## Calculated density and volume per atom of crystals of three elements

The table below holds the density and volume per atom of 10 crystals of three elements, obtained from HSEsol calculations performed in the unnamed plane-wave code.

```
crystal	structure	density (g/cm³)	volume per atom (Å³)
Y3CuN	Pm-3m	5.492	20.818
Ni6Cu2C	Fm-3m	9.078	9.985
Zn2Ni5Cu	I4/mmm	9.184	11.024
Zr2GaC	P6_3/mmc	6.619	16.570
Ta6AlNi	Pm-3	14.791	16.438
ScSbS2	C2/c	4.171	22.977
MgScZn2	Heusler	4.796	17.312
Ti3Cu2Mo	P4/mmm	6.997	14.502
Hf2GaC	P6_3/mmc	11.407	15.966
Fe2CoPt5	I4/mmm	16.950	14.034
```

The density spans from 4.171 g/cm³ for ScSbS2 to 16.950 g/cm³ for Fe2CoPt5. A larger volume per atom mostly goes with a lower density. Ta6AlNi departs from this trend: its volume per atom of 16.438 Å³ exceeds the 9.985 Å³ of Ni6Cu2C, yet its density of 14.791 g/cm³ is higher than the 9.078 g/cm³ of Ni6Cu2C. Ta6AlNi is the denser of the two despite its larger volume per atom, because its mean atomic mass is higher: 146.4 u against 54.6 u for Ni6Cu2C. With similar volumes per atom of 16.570 Å³ and 16.438 Å³, Zr2GaC and Ta6AlNi still differ markedly in density: 6.619 g/cm³ against 14.791 g/cm³.